Below are the band gaps of 7 crystals that contain silicon. They were calculated with Quantum ESPRESSO 7.5, using PBE0. The crystal structures had been relaxed with PBE before these calculations. Mean atomic masses were taken from the formulas and did not come from the calculations.

```
crystal          band gap (eV)  mean atomic mass (u)
SiO2 (P4_12_12)            8.1                    20
SiO2 (C222_1)              8.0                    20
SiC (wurtzite)             3.9                    20
SiO2 (Pna2_1)              8.2                    20
ZrSiC2 (R3m)               2.4                    36
ZrSiC2 (P6_3mc)            2.2                    36
SiO2 (rutile)              8.0                    20
```

Of all entries, the band gap of SiO2 (Pna2_1) was largest (8.2 eV), and that of ZrSiC2 (P6_3mc) was smallest (2.2 eV). A larger band gap generally went together with a lower mean atomic mass. The 3 crystals that contain carbon had a mean band gap of 2.8 eV, the others one of 8.1 eV.